I ran PBE calculations in GPAW for 18 films that contain gallium. The table gives their electron affinity, minimum direct gap and ionisation energy.

```
crystal            crystal structure                     film  electron affinity (eV)  minimum direct gap (eV)  ionisation energy (eV)
AlGaS3(100)                     C2/m                   15.1 Å                   4.652                    1.672                    6.24
Al3GaAs3P(010)                    Cm                    4.0 Å                   3.523                    2.140                    5.49
Al4GaAs2P3(100)                 Imm2                    7.9 Å                   4.046                    1.396                    5.42
Ga3InAs4(010)                     Cm                    6.2 Å                   4.348                    0.937                    5.27
Al2GaAs2P(010)                    Cm                    8.0 Å                   4.013                    1.460                    5.26
Al2GaAs3(100)                      –  10 Å, As at the surface                   4.365                    1.246                    5.21
GaCuS2(11-20)                   P3m1                    3.8 Å                   3.318                    1.937                    5.21
LiGaTe2(11-20)                   R3m                   15.4 Å                   4.678                    0.430                    5.11
GaAlAs2(11-20)                     –  10 Å, As at the surface                   4.164                    1.084                    5.04
Al3Ga2Sb2As3(010)                 Cm                    8.4 Å                   4.019                    1.025                    5.01
AlGaSbAs(11-20)                  R3m                    6.3 Å                   4.788                    0.313                    4.94
GaIn4As5(100)                   Imm2                    8.6 Å                   4.076                    0.846                    4.92
Al2GaSb3(010)                   Imm2                   19.8 Å                   4.084                    0.921                    4.71
GaInBi2(11-20)                  P3m1                    9.4 Å                   3.900                    0.460                    4.36
TaGaC2(11-20)                    R3m                    3.4 Å                   3.385                    0.826                    4.21
Ga2BiSb(11-20)                   R3m                    8.9 Å                   3.752                    0.519                    4.11
BaGa2As2(010)                 P2_1/c                   10.1 Å                   3.442                    0.805                    4.02
BaGaCuP2(100)                  I-4m2                    7.9 Å                   3.444                    0.266                    3.71
```

Al3GaAs3P(010) comes out with the largest minimum direct gap, 2.140 eV. At the other end is BaGaCuP2(100), with 0.266 eV. Crystals with a higher ionisation energy mostly have a larger minimum direct gap as well. It is a tendency, not a strict rule.

Against this, LiGaTe2(11-20) has a higher ionisation energy than Al2GaSb3(010) (5.11 eV against 4.71 eV). Its minimum direct gap, 0.430 eV, is smaller than that of Al2GaSb3(010), 0.921 eV. Similar ionisation energy doesn't mean similar minimum direct gap here. GaCuS2(11-20) and LiGaTe2(11-20) have 5.21 eV and 5.11 eV for the first, and 1.937 eV and 0.430 eV for the second.